Crystals that contain silicon, calculated Poisson's ratio, band gap and transverse speed of sound

The table lists Poisson's ratio, band gap and transverse speed of sound for 11 crystals that contain silicon. All values were calculated with PBEsol in VASP.

| crystal | structure | Poisson's ratio | band gap (eV) | transverse speed of sound (km/s) |
|---|---|---|---|---|
| SiC5 | P-3m1 | 0.1444 | 0.5 | 9.40 |
| Si5PbC6 | P31m | 0.1892 | 2.0 | 5.51 |
| Si5C3 | P-43m | 0.2184 | 0.0 | 6.24 |
| Si5Ge3 | P-43m | 0.2191 | 0.4 | 4.05 |
| MoSiGe | P3_212 | 0.2224 | 0.0 | 4.19 |
| ScSi | Cmcm | 0.2241 | 0.0 | 4.62 |
| ZrHf3Si4S4 | I4mm | 0.2306 | 0.0 | 3.59 |
| TiSiPb2O6 | P4/mmm | 0.2621 | 0.9 | 3.58 |
| TiSi | Cmmm | 0.3173 | 0.0 | 3.66 |
| Mg3ZnSi2O8 | P-3m1 | 0.3186 | 4.0 | 3.81 |
| Cu2HgSiSe4 | I-42m | 0.3403 | 0.0 | 1.98 |

The transverse speed of sound ranges from 1.98 km/s for Cu2HgSiSe4 to 9.40 km/s for SiC5. A higher transverse speed of sound tends to go with a lower Poisson's ratio. This is a tendency, not a strict rule. An exception: ScSi has a higher transverse speed of sound than Si5Ge3 (4.62 km/s against 4.05 km/s), yet its Poisson's ratio of 0.2241 is higher than the 0.2191 of Si5Ge3. The mean transverse speed of sound is 7.05 km/s for crystals that contain carbon, of which there are 3. For the rest it is 3.69 km/s. These calculations do not tell us whether each crystal can be made. Some of them exist only on paper.